Maximum atomic spin moment and mean nearest-neighbour distance in a set of crystals of space group P4/nmm

We used VASP with r2SCAN to calculate the maximum atomic spin moment and mean nearest-neighbour distance of 7 crystals of space group P4/nmm. The table shows what came out.

```
crystal,max. spin moment of an atom (μB),mean nearest-neighbour distance (Å)
FeMo,2.66,2.595
ZnAlFe2Co4,2.87,2.443
CaMnSbF,4.03,2.559
MnPbSbF,4.08,2.658
NaMnBi,4.19,2.998
KMnBi,4.27,3.120
CsMnBi,4.31,3.212
```

Of all the crystals in the table, CsMnBi has the largest mean nearest-neighbour distance (3.212 Å) and ZnAlFe2Co4 the smallest (2.443 Å). When we compare the mean nearest-neighbour distance with the maximum atomic spin moment, we see that a larger mean nearest-neighbour distance usually comes with a larger maximum atomic spin moment. This does not hold for FeMo and ZnAlFe2Co4, though: the mean nearest-neighbour distance of FeMo is larger (2.595 Å compared with 2.443 Å), yet its maximum atomic spin moment is smaller than that of ZnAlFe2Co4 (2.66 μB compared with 2.87 μB). Whether all of these crystals can be made is not something these calculations answer, and a few exist only on paper.